**A survey of band gaps in crystals that contain germanium**

For 13 crystals that contain germanium, we collect here the band gaps as calculated with WC using GPAW 26.7.0. Before these calculations, all structures were relaxed with HSE06. The mean atomic mass is included for reference. It follows from the formula and is not an outcome of the calculations.

```
crystal             band gap (eV)  mean atomic mass (u)
SiGeO4 (P2_1)               3.946                  27.5
SiGeO4 (I-4)                5.242                  27.5
CaGe2O5 (C2/c)              2.740                  33.2
SrGeF6 (Fm-3m)              6.264                  34.3
GeS2 (I-42d)                2.664                  45.6
Hf2SiGeO8 (P2/c)            4.875                  48.8
HfGeO4 (I4_1/amd)           4.304                  52.5
Cd2SiGeAs2P2 (P1)           0.647                  67.2
GeTe (R3m)                  0.469                 100.1
MgAg2GeTe4 (I-42m)          0.000                 102.9
Ge3PbTe4 (R3m)              0.481                 116.9
Ge2Bi2Te5 (Cm)              0.149                 133.5
GePb3Te4 (R3m)              0.726                 150.6
```

Of all entries, SrGeF6 shows the largest band gap, 6.264 eV, and MgAg2GeTe4 the smallest, 0.000 eV. Looking down the table, the crystals with a higher mean atomic mass mostly show a smaller band gap. Still, there are departures from the trend, such as Hf2SiGeO8 and CaGe2O5. Here Hf2SiGeO8 has the higher mean atomic mass, at 48.8 u against 33.2 u, while its band gap is larger, at 4.875 eV against 2.740 eV. The 5 crystals that contain tellurium have a mean band gap of 0.365 eV, compared with 3.835 eV for the rest.